Crystals of space group Pmm2, calculated Debye temperature, bulk modulus and longitudinal speed of sound

UPET 0.3.1 calculations with PET-OMAD-S give the Debye temperature, bulk modulus and longitudinal speed of sound listed here for 12 crystals of space group Pmm2. Mean atomic mass is fixed by the formula, so it is not a result of these calculations.

| crystal | elastic Debye temperature (K) | mean atomic mass (u) | bulk modulus (GPa) | longitudinal speed of sound (km/s) |
|---|---|---|---|---|
| LaAuBiSb | 176.94 | 167 | 66.62 | 3.1 |
| MgHf2Nb | 239.92 | 119 | 93.24 | 3.8 |
| CdHgTeS | 150.31 | 118 | 48.09 | 3.1 |
| NbWSiGe | 327.63 | 94 | 175.26 | 5.1 |
| SiSnPbC | 245.69 | 92 | 70.26 | 4.0 |
| GaIn3As3N | 265.02 | 82 | 68.44 | 4.3 |
| Ta2NbVC4 | 576.63 | 69 | 290.84 | 6.8 |
| MgZn5Se6 | 262.61 | 69 | 58.95 | 4.3 |
| Al4Sb3P | 304.98 | 63 | 56.28 | 4.9 |
| Ti2NbMoSi4 | 473.70 | 50 | 161.17 | 6.7 |
| Si2SnC | 327.98 | 47 | 102.58 | 5.6 |
| Ti3VSi8 | 654.27 | 35 | 139.22 | 7.9 |

The bulk modulus is highest for Ta2NbVC4, at 290.84 GPa, and lowest for CdHgTeS, at 48.09 GPa. Where the bulk modulus is higher, the Debye temperature is usually higher too. MgHf2Nb does not fit this trend. Its bulk modulus is higher than that of Al4Sb3P (93.24 GPa against 56.28 GPa), yet its Debye temperature is lower (239.92 K against 304.98 K).